The density and mean nearest-neighbour distance of crystals of three elements

For 18 crystals of three elements we tabulate the density and mean nearest-neighbour distance. These are computed results, obtained with r2SCAN+SOC using the unnamed code. We include the mean atomic mass for comparison, but it is derived from the formula rather than from the calculations.

<table>
<tr><th>crystal</th><th>density (g/cm³)</th><th>mean nearest-neighbour distance (Å)</th><th>mean atomic mass (u)</th></tr>
<tr><td>Y3Mg2Sn (P-3m1)</td><td>4.49</td><td>3.1861</td><td>72</td></tr>
<tr><td>BaZrO3 (I4/mcm)</td><td>6.18</td><td>2.2683</td><td>55</td></tr>
<tr><td>GaCuS2 (I-42d)</td><td>4.41</td><td>2.2940</td><td>49</td></tr>
<tr><td>Zn6Te5Se (C2/m)</td><td>6.73</td><td>2.7424</td><td>92</td></tr>
<tr><td>InCuTe2 (R-3m)</td><td>7.23</td><td>2.8683</td><td>108</td></tr>
<tr><td>TiAu7Pt (Imm2)</td><td>17.59</td><td>2.7600</td><td>180</td></tr>
<tr><td>AlCu2Sn3 (Fmm2)</td><td>7.38</td><td>2.7562</td><td>85</td></tr>
<tr><td>Ge3Pb2C (P3m1)</td><td>7.34</td><td>2.3178</td><td>107</td></tr>
<tr><td>PtTeSe (P3m1)</td><td>9.30</td><td>2.6073</td><td>134</td></tr>
<tr><td>TaSiC2 (P-6m2)</td><td>8.21</td><td>2.0144</td><td>58</td></tr>
<tr><td>SnPbTe2 (R-3m)</td><td>7.21</td><td>3.2040</td><td>145</td></tr>
<tr><td>Hf2AlC (R-3m)</td><td>9.97</td><td>2.4436</td><td>99</td></tr>
<tr><td>CeCo2Si2 (I4/mmm)</td><td>6.98</td><td>2.4264</td><td>63</td></tr>
<tr><td>ZrTaC2 (P-3m1)</td><td>10.24</td><td>2.2737</td><td>74</td></tr>
<tr><td>ZrTi3N4 (Cmmm)</td><td>5.94</td><td>2.1408</td><td>36</td></tr>
<tr><td>ScAgSe2 (I-42d)</td><td>4.67</td><td>2.5945</td><td>78</td></tr>
<tr><td>HfIn3N4 (Pm-3m)</td><td>9.42</td><td>2.3365</td><td>72</td></tr>
<tr><td>NaTaO3 (cubic perovskite)</td><td>6.82</td><td>2.1348</td><td>50</td></tr>
</table>

The largest mean nearest-neighbour distance in the table belongs to SnPbTe2, at 3.2040 Å, and the smallest to TaSiC2, at 2.0144 Å. As a general trend, a crystal with a higher mean atomic mass tends to have a larger mean nearest-neighbour distance too. The trend does not hold for Ge3Pb2C and Y3Mg2Sn. Although the mean atomic mass of Ge3Pb2C is higher (107 u against 72 u), its mean nearest-neighbour distance of 2.3178 Å is smaller than the 3.1861 Å of Y3Mg2Sn.